Work function and density of states near the Fermi level computed for films with (110) faces

Calculated work function and density of states near the Fermi level of 7 films with (110) faces (PBEsol, Quantum ESPRESSO). All calculations used structures relaxed earlier with PBE.

```
crystal         crystal structure                     film  work function (eV)  DOS within 0.2 eV of the Fermi level (states/eV per atom)
NaBi(110)                  P4/mmm                    9.7 Å                3.16                                                        0.4
In(110)                       bcc                   21.5 Å                3.90                                                        0.5
Al2NiRh(110)               P4/mmm                    6.3 Å                4.84                                                        0.5
HfPd2(110)                      –  10 Å, Pd at the surface                4.41                                                        0.6
Al3Co5Pt2(110)                  –  10 Å, Pt at the surface                5.40                                                        1.1
Ni4Mo(110)                   I4/m                    8.1 Å                4.66                                                        1.3
CoPt(110)                  P4/mmm                   11.4 Å                5.20                                                        1.3
```

Crystals with a higher density of states near the Fermi level mostly have a larger work function. HfPd2(110) is an exception: its density of states near the Fermi level is higher than that of Al2NiRh(110) (0.6 states/eV per atom against 0.5 states/eV per atom), yet its work function is smaller (4.41 eV against 4.84 eV).